## Calculated minimum optical phonon frequency, maximum zone-centre phonon frequency without LO shift, formation energy and volume per atom of crystals of space group P3m1

The table below lists the minimum optical phonon frequency, maximum zone-centre phonon frequency without LO shift, formation energy and volume per atom of 9 crystals of space group P3m1, calculated with PET-OMat-S+D3(BJ) in UPET 0.3.1.

```
crystal      min. optical phonon at Γ (cm⁻¹)  max. phonon at Γ, no LO shift (cm⁻¹)  formation energy (eV/atom)  volume per atom (Å³)
MgMnTe2                                30.45                                   253                      -0.431                  31.8
In8Te3Se3S2                            11.36                                   238                      -0.413                  30.8
MgZnTe2                                31.72                                   270                      -0.577                  30.6
Ga7InTe3Se5                            12.52                                   287                      -0.419                  27.0
GaInS2                                 18.48                                   330                      -0.636                  23.7
Zr4Se3S5                               21.48                                   340                      -1.546                  22.8
Zr2SeS3                                33.70                                   340                      -1.589                  22.5
Zn3TeS2                                39.82                                   329                      -0.645                  22.2
Al3Ga5S8                               17.52                                   456                      -0.802                  21.3
```

Of all entries, MgMnTe2 has the largest volume per atom (31.8 Å³) and Al3Ga5S8 the smallest (21.3 Å³). Crystals with a larger volume per atom mostly have a lower maximum zone-centre phonon frequency without LO shift. This does not hold for Zr4Se3S5 and Zn3TeS2. The volume per atom of Zr4Se3S5 is larger (22.8 Å³ against 22.2 Å³), while its maximum zone-centre phonon frequency without LO shift is higher (340 cm⁻¹ against 329 cm⁻¹).